Below are 11 films with (110) faces. Their electron affinity and band gap come from calculations with PBE, run in CP2K. The atomic positions and cell shapes had already been relaxed with PBEsol. The present calculations start from those structures.

\begin{tabular}{lrrrr}
\hline
crystal & crystal structure & film & electron affinity (eV) & band gap (eV) \\
\hline
InSb(110) & zinc blende & 9.2 Å & 3.770 & 0.74 \\
Sc4GaN5(110) & C2/m & 5.9 Å & 2.358 & 1.06 \\
GaInP2(110) & I-42d & 4.0 Å & 3.782 & 1.85 \\
Sc3Al2N5(110) & C2/m & 11.6 Å & 3.954 & 0.68 \\
SiGe(110) & zinc blende & 5.9 Å, H-capped & 3.132 & 1.66 \\
LiF(110) & rock salt & 15.6 Å & 0.976 & 6.35 \\
NaCl(110) & rock salt & 15.8 Å & 1.927 & 4.35 \\
LuNiSb(110) & half-Heusler & 4.4 Å & 3.187 & 0.17 \\
Rb2NiF6(110) & Fm-3m & 11.9 Å & 6.232 & 1.55 \\
Mg2P2O7(110) & C2/m & 15.0 Å & 2.336 & 4.94 \\
ZrO2(110) & I4\_1/amd & 4.2 Å & 2.574 & 2.76 \\
\hline
\end{tabular}

- The electron affinity is largest for Rb2NiF6(110) (6.232 eV) and smallest for LiF(110) (0.976 eV).
- Compare the columns for electron affinity and band gap. Where the electron affinity is larger, the band gap is mostly smaller.
- Rb2NiF6(110) and LuNiSb(110) go against this tendency. Rb2NiF6(110) has the larger electron affinity of the two (6.232 eV and 3.187 eV), but its band gap of 1.55 eV is larger than that of LuNiSb(110), which is 0.17 eV.
- GaInP2(110) and Sc4GaN5(110) also go against the tendency. With 3.782 eV, the electron affinity of GaInP2(110) is larger than the 2.358 eV of Sc4GaN5(110). Its band gap, however, is larger, at 1.85 eV compared with 1.06 eV.
- Although Sc4GaN5(110) and Mg2P2O7(110) agree closely in electron affinity (2.358 eV against 2.336 eV), they differ clearly in band gap. The values are 1.06 eV and 4.94 eV.